## Comparison of Poisson's ratio, formation energy, Debye temperature and shear modulus across crystals of space group R3

This page collects the Poisson's ratio, formation energy, Debye temperature and shear modulus of 13 crystals of space group R3, as calculated with PET-OMat-S in UPET 0.3.1.

```
crystal     Poisson's ratio  formation energy (eV/atom)  elastic Debye temperature (K)  shear modulus (GPa)
Ge7C5                  0.18                       0.539                         571.18                   99
Fe4TeS7                0.19                      -0.396                         622.42                  119
AlGa2As3               0.24                      -0.377                         335.03                   39
Ca2NbAlS6              0.28                      -1.348                         327.42                   22
NbV3W2C3               0.29                      -0.379                         498.71                  118
Pt4BiSb7               0.29                      -0.416                         245.10                   48
Zr3Ge3N8               0.30                      -0.663                         436.65                   52
Co3PdSi3Ge             0.33                      -0.410                         448.19                   72
Ru3WGe4                0.33                      -0.124                         343.68                   69
Ru4Ge3Pb               0.34                       0.020                         302.09                   56
Co3PtSi3Ge             0.34                      -0.428                         398.30                   68
Fe3PdPt3               0.35                      -0.138                         281.46                   59
Ti3Si3N8               0.37                      -1.104                         592.04                   56
```

Broadly speaking, crystals whose shear modulus is higher mostly have a higher Debye temperature too. This does not hold for Ru3WGe4 and Ti3Si3N8. The shear modulus of Ru3WGe4 is higher (69 GPa against 56 GPa), but its Debye temperature of 343.68 K is lower than the 592.04 K of Ti3Si3N8. The same happens with Fe3PdPt3 and AlGa2As3: Fe3PdPt3 has the higher shear modulus (59 GPa vs 39 GPa), while its Debye temperature (281.46 K) is lower than that of AlGa2As3 (335.03 K). The mean Debye temperature is 308.29 K for the 3 crystals that contain platinum and 447.74 K for all the others. Of all the entries, Fe4TeS7 comes out with the highest Debye temperature (622.42 K) and Pt4BiSb7 with the lowest Debye temperature (245.10 K).